## Crystals of space group R3m: net spin moment per atom and density of states near the Fermi level

The table lists net spin moment per atom and density of states near the Fermi level for 12 crystals of space group R3m, calculated with PBE in VASP 6.6.1.

| crystal | net moment per atom (μB) | DOS within 0.2 eV of the Fermi level (states/eV per atom) |
|---|---|---|
| MgCu4O5 | 0.08 | 1.00 |
| GaInCuO4 | 0.14 | 0.30 |
| CoCuAg2 | 0.42 | 0.71 |
| Ni2PdPt | 0.50 | 1.52 |
| CoNi2Cu2 | 0.52 | 0.98 |
| ZrCrCN | 0.60 | 0.49 |
| MnGaInO4 | 0.70 | 0.10 |
| CrTlS2 | 0.70 | 0.40 |
| CrCd2NiPt2 | 0.71 | 1.01 |
| VCrCd2Pt2 | 0.99 | 1.06 |
| Co3Ni2Pd2 | 1.03 | 1.33 |
| CdFe3Sn | 1.29 | 0.93 |

- Density of states near the Fermi level and net spin moment per atom show no consistent connection in these data.
- MgCu4O5 and CrCd2NiPt2 have nearly the same density of states near the Fermi level (1.00 states/eV per atom and 1.01 states/eV per atom) but clearly different net spin moments per atom (0.08 μB and 0.71 μB).
- The net spin moment per atom ranges from 0.08 μB for MgCu4O5 to 1.29 μB for CdFe3Sn.

Some of these crystals exist only on paper, and calculations of this kind cannot show whether all of them can be made.